The table that follows gives calculated values of Young's modulus and minimum optical phonon frequency for 10 crystals that contain indium. All calculations were run in UPET with PET-MAD-S 1.6.

| crystal | structure | Young's modulus (GPa) | min. optical phonon at Γ (cm⁻¹) |
|---|---|---|---|
| Y2ScInN4 | Cm | 252.56 | 113.15 |
| Y2ScInN4 | I-4m2 | 277.88 | 98.16 |
| ScAl4InN6 | P3m1 | 220.64 | 68.90 |
| AlIn2SbP2 | I-4m2 | 74.49 | 47.40 |
| Ga2InSb3 | P3m1 | 63.16 | 36.77 |
| In6Sb3As2P | Pm | 59.36 | 34.14 |
| BaIn2P2 | P6_3/mmc | 78.61 | 32.13 |
| Ga2InBi2P | P3m1 | 55.57 | 29.65 |
| InAuSe2 | P3m1 | 28.94 | 27.25 |
| Cs3RbLi2In2I12 | R3m | 16.54 | 16.54 |

The table shows a general tendency for the Young's modulus to rise with the minimum optical phonon frequency, even if individual crystals depart from it. The tendency is not without exceptions. Thus Ga2InSb3 has a higher minimum optical phonon frequency than BaIn2P2 (36.77 cm⁻¹ against 32.13 cm⁻¹), yet its Young's modulus is lower: 63.16 GPa compared with 78.61 GPa. No crystal in the table exceeds Y2ScInN4 (Cm) in minimum optical phonon frequency (113.15 cm⁻¹), and none falls below Cs3RbLi2In2I12 (16.54 cm⁻¹).